For 16 point defects in crystals that contain bismuth, the table gives maximum shift of a host atom, defect formation energy and outward shift of the neighbours. The values come from PET-OMat-S+D3(BJ) calculations that I run in UPET.

```
crystal       crystal structure                                                              defect  max. shift of a host atom (Å)  defect formation energy (eV)  mean outward shift of neighbours (Å)
Al3GaBiSb3                 Pmm2                                 Sb-on-Ga antisite, cell of 32 atoms                           0.27                         1.574                                 0.259
Cu3BiSe2ClO8               Pmmn                                 Cu-on-Se antisite, cell of 30 atoms                           0.35                         2.618                                 0.211
Sc3BiO6                      R3                          Sc vacancy (site 2 of 3), cell of 39 atoms                           0.42                        10.719                                 0.194
BiSbS3                   P2_1/m                                        Sb vacancy, cell of 29 atoms                           0.26                         2.604                                 0.076
In2BiSbTe6                    –  In-on-Te antisite (next to 2 Bi and 1 In), sheet, cell of 20 atoms                           0.57                         0.993                                 0.056
Bi3Te2Se                   P3m1                          Bi vacancy (site 2 of 6), cell of 35 atoms                           0.24                         1.411                                -0.075
BiSbTe2                    P3m1                          Te vacancy (site 1 of 6), cell of 35 atoms                           0.20                         1.491                                -0.080
Na3Bi                  P6_3/mmc                                        Na vacancy, cell of 23 atoms                           0.42                         0.451                                -0.086
BiSbTe3                       –         Te vacancy (next to 2 Bi and 1 Sb), sheet, cell of 19 atoms                           0.24                         1.364                                -0.106
BiSbTe2Se                    Cm                          Se vacancy (3-fold site), cell of 29 atoms                           0.56                         1.828                                -0.133
InBi2SbTe6                    –   Te vacancy (next to 4 Bi, 1 In and 1 Sb), sheet, cell of 19 atoms                           0.43                         1.781                                -0.139
Bi4Se3                     R-3m                          Se vacancy (6-fold site), cell of 27 atoms                           0.19                         2.087                                -0.153
BiSb3Te5S                    Cm                          Te vacancy (site 1 of 5), cell of 29 atoms                           0.25                         1.448                                -0.158
MnBi2Te4                      –                          Mn-on-Bi antisite, sheet, cell of 28 atoms                           0.30                         0.165                                -0.197
MnBi2Te2Se2                R-3m                                 Mn-on-Te antisite, cell of 28 atoms                           0.40                         2.249                                -0.390
AlInBiSb                    R3m                                        Sb vacancy, cell of 27 atoms                           0.64                         2.101                                -0.429
```

Of all the crystals here, the Sc vacancy in Sc3BiO6 comes out with the highest defect formation energy (10.719 eV), while the Mn-on-Bi antisite in MnBi2Te4 has the lowest (0.165 eV). Sorting by outward shift of the neighbours does not bring the defect formation energy into any clear order in this set. These are neutral defects, and the energies count atoms as exchanged with the pure elements.